Volume per atom, formation energy and net spin moment per atom outside the frozen 4f shells for a set of crystals that contain samarium

The volume per atom, formation energy and net spin moment per atom outside the frozen 4f shells listed here for 11 crystals that contain samarium are calculated values (PBE+U, VASP 6.6.1).

| crystal | structure | volume per atom (Å³) | formation energy (eV/atom) | net moment per atom, without frozen 4f (μB) |
|---|---|---|---|---|
| LaSmCr2O6 | Pmc2_1 | 12.0 | -3.183 | 0.0 |
| SmGdNi4B4 | P4/mmm | 12.4 | -0.384 | 0.8 |
| LiSmCrO4 | C2 | 12.1 | -2.702 | 0.3 |
| SmEu2Al | Imma | 33.2 | -0.053 | 0.0 |
| Sm5Eu4Ga4 | I4/m | 30.2 | -0.337 | 2.2 |
| Sm3GdCo14C6 | P6/mmm | 11.4 | -0.073 | 0.1 |
| LaSm3Fe4O12 | Pm | 12.1 | -2.853 | 0.0 |
| SmMnO3 | Pnma | 12.2 | -2.998 | 0.8 |
| SmEuB4C8 | P4/mmm | 10.2 | 0.963 | 0.5 |
| SmVO3 | Pnma | 12.1 | -3.258 | 0.0 |
| Sm2CoNiO6 | P2_1/c | 11.3 | -2.579 | 0.3 |

No crystal in the table exceeds SmEu2Al in volume per atom (33.2 Å³), and none falls below SmEuB4C8 (10.2 Å³). No pattern connecting volume per atom and net spin moment per atom outside the frozen 4f shells emerges from this table. The 3 crystals that contain europium have a mean volume per atom of 24.5 Å³, the others one of 11.9 Å³.